## Table of mean nearest-neighbour distances for crystals of three elements

We calculated the mean nearest-neighbour distances of 15 crystals of three elements with PET-MAD-S 1.6, using UPET 0.3.1, and collected the results in this table. Unlike the other columns, the mean atomic mass is simply worked out from each formula.

| crystal | structure | mean atomic mass (u) | mean nearest-neighbour distance (Å) |
|---|---|---|---|
| Hg3Pb2S5 | I-4m2 | 117.6 | 2.656 |
| Ag3AsSe4 | Pmn2_1 | 89.3 | 2.457 |
| Ca2PtGe3 | P6/mmm | 82.2 | 2.640 |
| Si3SnSe8 | P-4 | 69.6 | 2.307 |
| YIn3N4 | Cmmm | 61.2 | 2.333 |
| LaYO3 | P-3m1 | 55.2 | 2.352 |
| NbMoN2 | P4/mmm | 54.2 | 2.185 |
| GeSnC4 | P3m1 | 39.9 | 1.806 |
| InHF2 | P4/mmm | 38.5 | 1.969 |
| Mg5Se2S3 | R3m | 37.6 | 2.481 |
| Mg3SeS2 | P-3m1 | 36.0 | 2.638 |
| MgZnO2 | Pmm2 | 30.4 | 1.969 |
| SiGeO4 | F-43m | 27.5 | 1.621 |
| Li2SnF6 | P321 | 27.4 | 1.961 |
| CaV2O6 | C2/m | 26.4 | 1.772 |

The mean nearest-neighbour distance ranges from 1.621 Å for SiGeO4 up to 2.656 Å for Hg3Pb2S5. The mean atomic mass and the mean nearest-neighbour distance mostly move together, so a higher mean atomic mass usually means a larger mean nearest-neighbour distance. Si3SnSe8 doesn't follow this tendency: its mean atomic mass is higher than that of Mg3SeS2 (69.6 u against 36.0 u), yet its mean nearest-neighbour distance is smaller (2.307 Å against 2.638 Å). A further case is YIn3N4 compared with Mg5Se2S3. With 61.2 u against 37.6 u, the mean atomic mass of YIn3N4 is higher, yet its mean nearest-neighbour distance is smaller: 2.333 Å for YIn3N4 and 2.481 Å for Mg5Se2S3.